Crystals with the half-Heusler structure: lattice parameter a and Poisson's ratio

For 10 crystals with the half-Heusler structure, the lattice parameter a and Poisson's ratio were calculated with SevenNet-0 using SevenNet. The results are given in the table.

| crystal | a (Å) | Poisson's ratio |
|---|---|---|
| KInPt | 6.945 | 0.296 |
| KInRh | 6.828 | 0.311 |
| KInIr | 6.823 | 0.280 |
| LuNiSb | 6.269 | 0.343 |
| AlInCu | 6.100 | 0.402 |
| AlCuAg | 5.940 | 0.441 |
| HfNiSi | 5.805 | 0.365 |
| HfCoSi | 5.775 | 0.348 |
| ZrCoP | 5.729 | 0.380 |
| NiPtSi | 5.549 | 0.428 |

With 0.441, the Poisson's ratio of AlCuAg is the highest in the set. With 0.280, that of KInIr is the lowest. A higher Poisson's ratio is mostly accompanied by a smaller lattice parameter a in this table. One deviation concerns AlInCu and HfCoSi: with 0.402 against 0.348, AlInCu has the higher Poisson's ratio, yet its lattice parameter a, 6.100 Å, is larger than the 5.775 Å of HfCoSi. Likewise, the Poisson's ratio of AlCuAg (0.441) is higher than that of ZrCoP (0.380), while the lattice parameter a of AlCuAg (5.940 Å) is larger than that of ZrCoP (5.729 Å). A mean Poisson's ratio of 0.296 is found for the 3 crystals that contain potassium, and one of 0.387 for the rest.